**Computed density of states near the Fermi level and Fermi velocity for crystals that contain carbon**

For 8 crystals that contain carbon I ran PW91 calculations in FLEUR to get the density of states near the Fermi level and Fermi velocity. The values are in the table. All geometries come from an earlier relaxation with PBEsol. Unlike the other columns, the mean atomic mass is not computed but read off the formula.

```
crystal          DOS within 0.2 eV of the Fermi level (states/eV per atom)  mean atomic mass (u)  mean Fermi velocity (×10⁵ m/s)
TiMoC (P3m1)                                                           0.6                    52                             2.1
V2CN (P-6m2)                                                           0.6                    32                             4.2
AlC (P6_3/mmc)                                                         0.5                    19                             4.8
WMoC (P3m1)                                                            0.5                    97                             6.6
TaC (P6_3/mmc)                                                         0.4                    96                             6.2
TaC (rock salt)                                                        0.3                    96                             9.7
HfNbC2 (P4/mmm)                                                        0.3                    74                             7.1
Zr2CN (P4/mmm)                                                         0.2                    52                             8.1
```

I get the lowest Fermi velocity for TiMoC (2.1 ×10⁵ m/s) and the highest Fermi velocity for TaC (rock salt) (9.7 ×10⁵ m/s). As a rough rule, a higher density of states near the Fermi level comes with a lower Fermi velocity in these crystals. WMoC and TaC (P6_3/mmc) do not fit the trend: density of states near the Fermi level 0.5 states/eV per atom against 0.4 states/eV per atom, yet Fermi velocity 6.6 ×10⁵ m/s against 6.2 ×10⁵ m/s, so the Fermi velocity of WMoC is higher.